## Computed density of states near the Fermi level and defect formation energy for point defects in crystals that contain silicon

The table below lists the density of states near the Fermi level and defect formation energy of 8 point defects in crystals that contain silicon, all calculated with PBEsol in VASP 6.6.1.

| crystal | crystal structure | defect | DOS within 0.4 eV of the Fermi level (states/eV per atom) | defect formation energy (eV) |
|---|---|---|---|---|
| ThFe2SiC | Cmcm | Th-on-Fe antisite, cell of 30 atoms | 0.678 | 3.59 |
| Ti3TaSi4 | Pmmm | Si vacancy (site 2 of 2), cell of 31 atoms | 0.650 | 2.28 |
| HgPt10Si2Pb | Pmmm | Si vacancy, cell of 27 atoms | 0.634 | 4.49 |
| TiSiGe | Fdd2 | Ge vacancy, cell of 35 atoms | 0.464 | 2.44 |
| HfTiSi4 | F222 | Si vacancy (10-fold site), cell of 35 atoms | 0.417 | 2.73 |
| NbWSi3Ge | Amm2 | Si vacancy (next to 3 Ge, 3 Nb, 2 Si and 2 W), cell of 35 atoms | 0.363 | 3.03 |
| Ni3PtSi4 | Pm | Si-on-Ni antisite (site 2 of 3), cell of 32 atoms | 0.316 | 2.66 |
| SiC | NiAs type | Si-on-C antisite, cell of 36 atoms | 0.119 | 5.43 |

No consistent pattern links the defect formation energy to the density of states near the Fermi level among the crystals listed. The density of states near the Fermi level ranges from 0.119 states/eV per atom for the Si-on-C antisite in SiC up to 0.678 states/eV per atom for the Th-on-Fe antisite in ThFe2SiC. Defect energies are for neutral defects, with the atoms added or removed exchanged with the pure elements.